Table of net spin moments per atom for crystals of three elements

For 15 crystals of three elements, the net spin moments per atom were computed with LAK using VASP, and the results are collected in the following table. The geometries were taken from an earlier relaxation with r2SCAN. The column of mean atomic mass is given for reference and follows from the formula alone.

| crystal | structure | mean atomic mass (u) | net moment per atom (μB) |
|---|---|---|---|
| Cr4Se3S3 | R3 | 54.1 | 0.0 |
| FeHO2 | Cmcm | 22.2 | 1.2 |
| AlCo2O4 | Imma | 29.8 | 1.0 |
| Cr2CdS4 | spinel | 49.2 | 0.9 |
| LiCu2F6 | P321 | 27.6 | 0.3 |
| Mg3NiO4 | Pm-3m | 24.5 | 0.0 |
| K2MnS2 | Ibam | 39.5 | 1.0 |
| CrGeO3 | R-3 | 34.5 | 0.0 |
| CrCuS2 | R3m | 44.9 | 0.8 |
| VSnO4 | Cmmm | 38.9 | 0.2 |
| V3WO8 | Cmmm | 38.7 | 0.4 |
| MnCr2S4 | spinel | 41.0 | 1.6 |
| K2IrF6 | P-3m1 | 42.7 | 0.1 |
| RbNiF3 | cubic perovskite | 40.2 | 0.0 |
| Mn2CdO4 | I4_1/a | 40.9 | 1.1 |

When the net spin moment per atom is compared with the mean atomic mass across the table, no systematic trend emerges. For the subset of 3 crystals that contain manganese, the average net spin moment per atom amounts to 1.2 μB, whereas the other crystals average 0.4 μB.